# Band gap, mean nearest-neighbour distance and formation energy of crystals that contain lead

The table lists band gap, mean nearest-neighbour distance and formation energy for 12 crystals that contain lead. All values were calculated with PBE+D3(BJ) in VASP 6.6.1.

```
crystal    structure  band gap (eV)  mean nearest-neighbour distance (Å)  formation energy (eV/atom)
MgPbSe2        P-6m2            0.0                               2.6490                       -0.60
In4PbTe7       P-3m1            0.0                               2.9902                       -0.26
CdPbO2          Pmma            0.0                               2.3542                       -0.97
Mg2CdPb        F-43m            0.0                               3.1435                        0.04
TiZnPbS4         R3m            0.0                               2.4433                       -0.81
WPbSe2N2        P4mm            0.0                               2.2873                        0.20
MnPbF6        P4/mmm            0.0                               2.0166                       -2.15
MgPbO2          Amm2            0.7                               2.1536                       -1.64
PbI2          P6_3mc            2.2                               3.2397                       -0.93
Ca2SnPbF8       P4mm            3.4                               2.2670                       -3.02
Ba2SnPbF8       P4mm            3.4                               2.3731                       -3.12
BaPbF4        P4/nmm            4.1                               2.4011                       -3.13
```

- The highest formation energy belongs to WPbSe2N2 (0.20 eV/atom). The lowest formation energy belongs to BaPbF4 (-3.13 eV/atom).
- As a rule, a larger band gap goes with a lower formation energy. Some crystals may not follow it.
- Take PbI2 and MnPbF6. PbI2 has the larger band gap, 2.2 eV against 0.0 eV. But its formation energy is higher, -0.93 eV/atom against -2.15 eV/atom.
- Group the crystals by whether they contain fluorine. There are 4 that do, with a mean formation energy of -2.85 eV/atom. The others have a mean of -0.62 eV/atom.